This memo covers 9 crystals of two elements. Their volume per atom and density come from LDA+SOC calculations run in the unnamed code and are given in the table that follows.

```
crystal	volume per atom (Å³)	density (g/cm³)
VPt (P4/mmm)	13.4	15.19
YHg (CsCl type)	23.5	10.22
GaNi (CsCl type)	11.4	9.37
CdS (rock salt)	19.0	6.30
LaS (rock salt)	24.0	5.92
CsCl (CsCl type)	31.3	4.47
ZnS (wurtzite)	18.6	4.35
RbCl (CsCl type)	27.1	3.70
KI (rock salt)	39.8	3.47
```

In most rows, a larger volume per atom is paired with a lower density. Treat this as a tendency, not a rule. YHg and ZnS go against this tendency. The volume per atom of YHg (23.5 Å³) is larger than that of ZnS (18.6 Å³), yet its density (10.22 g/cm³) is higher than the density of ZnS (4.35 g/cm³). YHg is the denser of the two even though it has the larger volume per atom. The reason is that its atoms are heavier on average, 144.75 u against 48.72 u for ZnS. Density is mean atomic mass divided by volume per atom, so the heavier atoms more than make up for the extra room.